Minimum direct gap, density and effective hole mass of crystals of two elements: calculated values

Listed below are 12 crystals of two elements together with their minimum direct gap, density and effective hole mass. These quantities were computed with rVV10, and the calculations were run in the unnamed plane-wave code. The mean atomic mass requires no calculation of the crystal, since it is fixed by the chemical formula.

```
crystal,mean atomic mass (u),minimum direct gap (eV),density (g/cm³),hole mass (mₑ)
CS2 (Pnma),25,2.792,1.686,1.521
PbO (Pbcm),112,2.034,9.278,2.066
MoSe2 (R3m),85,1.381,6.598,0.950
PbS (rock salt),120,0.436,7.248,0.146
BiI (C2/m),168,0.423,6.765,0.445
MgCl2 (CdI2 type),32,5.108,2.360,1.139
BeCl2 (Ibam),27,6.414,2.044,2.808
SnS2 (CdI2 type),61,1.155,4.291,0.639
PbS (Cmcm),120,1.039,7.362,0.215
Al2Se5 (C2/m),64,1.397,4.143,0.816
SiGe (P3m1),50,0.523,3.750,0.086
Tl2O (R-3m),142,0.436,9.844,0.152
```

Crystals with a larger minimum direct gap generally have a larger effective hole mass as well, although the relation is not strict. A counterexample is provided by SiGe and BiI. With a minimum direct gap of 0.523 eV, SiGe exceeds the 0.423 eV of BiI in this respect, yet its effective hole mass is smaller: 0.086 mₑ, as opposed to 0.445 mₑ for BiI. Among the crystals in the table, BeCl2 has the largest effective hole mass, at 2.808 mₑ, and SiGe has the smallest effective hole mass, at 0.086 mₑ.